Calculated values of the Debye temperature, volume per atom and minimum optical phonon frequency are presented for 15 crystals that contain sulfur. The calculations were carried out with UPET 0.3.1 at the PET-MAD-S 1.6 level.

| crystal | elastic Debye temperature (K) | volume per atom (Å³) | min. optical phonon at Γ (cm⁻¹) |
|---|---|---|---|
| CdHgTeS (P3m1) | 152.45 | 30.29 | 27.24 |
| Pb5Se4S (Immm) | 184.03 | 29.02 | −45.81 |
| Cd6TeS5 (C2) | 194.09 | 26.80 | 42.14 |
| ZnAg2SnS4 (Pmn2_1) | 209.30 | 23.02 | 27.47 |
| Zr2As3S12N (Pm) | 214.04 | 25.18 | 39.74 |
| CuInS2 (Pmn2_1) | 260.71 | 21.29 | 50.70 |
| GaIn2S3 (Immm) | 272.30 | 21.18 | −67.23 |
| Zn4TeSe2S (Pmm2) | 277.38 | 23.23 | 60.37 |
| Mg2GaAgS4 (I-42m) | 294.62 | 22.14 | 60.14 |
| Mg5Te4S (I4/mmm) | 295.42 | 24.82 | −125.57 |
| Cu2SiSeS2 (Imm2) | 338.88 | 18.54 | 69.90 |
| VWCS (R3m) | 395.50 | 12.54 | 174.68 |
| Be3CdSeS3 (Amm2) | 397.27 | 17.76 | 62.64 |
| Be4CdSe2S3 (R3m) | 427.19 | 17.50 | 45.75 |
| TiSO4 (Cmmm) | 702.22 | 10.02 | −598.76 |

Of the crystals considered, TiSO4 has the highest Debye temperature, at 702.22 K, whereas CdHgTeS has the lowest, at 152.45 K. The Debye temperature and the volume per atom broadly move in opposite directions: where the former is higher, the latter is usually smaller. One exception is Mg5Te4S relative to CuInS2. The Debye temperature is 295.42 K for Mg5Te4S and 260.71 K for CuInS2, but the volume per atom of Mg5Te4S, 24.82 Å³, is larger than the 21.29 Å³ of CuInS2. Likewise, Mg2GaAgS4 exceeds GaIn2S3 in Debye temperature, with a higher value of 294.62 K against 272.30 K, whilst its volume per atom of 22.14 Å³ is larger than the 21.18 Å³ obtained for GaIn2S3. Imaginary phonon frequencies appear in the table as negative values. Their occurrence demonstrates that the structure is not stable in the form considered.